Calculated density, mean nearest-neighbour distance and band gap of 14 crystals that contain sulfur (WC, Quantum ESPRESSO 7.5).

| crystal | density (g/cm³) | mean nearest-neighbour distance (Å) | band gap (eV) |
|---|---|---|---|
| La3Te2S (I4/mmm) | 6.46 | 2.969 | 0.0 |
| NaSbS2 (C2/m) | 3.86 | 2.605 | 0.2 |
| KLiZnS2 (I-4m2) | 2.89 | 2.580 | 2.5 |
| Cd3HgS4 (Pm-3m) | 6.92 | 2.714 | 0.0 |
| SnS2 (I-42d) | 3.69 | 2.415 | 1.7 |
| YAgTeS (Pmm2) | 6.01 | 2.647 | 0.2 |
| NaLiZnS2 (I-4m2) | 2.85 | 2.542 | 2.0 |
| GeS2 (I-42d) | 3.23 | 2.234 | 2.3 |
| LiZnInS2 (I-4m2) | 4.25 | 2.569 | 1.3 |
| HgS (rock salt) | 9.46 | 2.733 | 0.0 |
| GeBiSbS4 (I-4m2) | 5.38 | 2.696 | 0.0 |
| Rb2S (antifluorite) | 2.97 | 3.330 | 2.1 |
| La3TeS2 (I4/mmm) | 6.13 | 2.918 | 0.0 |
| LaS (rock salt) | 5.78 | 2.906 | 0.0 |

On the whole, the density is lower where the band gap is larger. Compared with GeBiSbS4, YAgTeS has the larger band gap (0.2 eV against 0.0 eV), yet its density of 6.01 g/cm³ is higher than the 5.38 g/cm³ of GeBiSbS4. Another exception: GeS2 exceeds NaLiZnS2 in band gap (2.3 eV against 2.0 eV), while its density of 3.23 g/cm³ is higher than the 2.85 g/cm³ of NaLiZnS2. The 3 crystals that contain zinc have a mean density of 3.33 g/cm³, the others one of 5.44 g/cm³. The highest density belongs to HgS, at 9.46 g/cm³. The lowest density belongs to NaLiZnS2, at 2.85 g/cm³.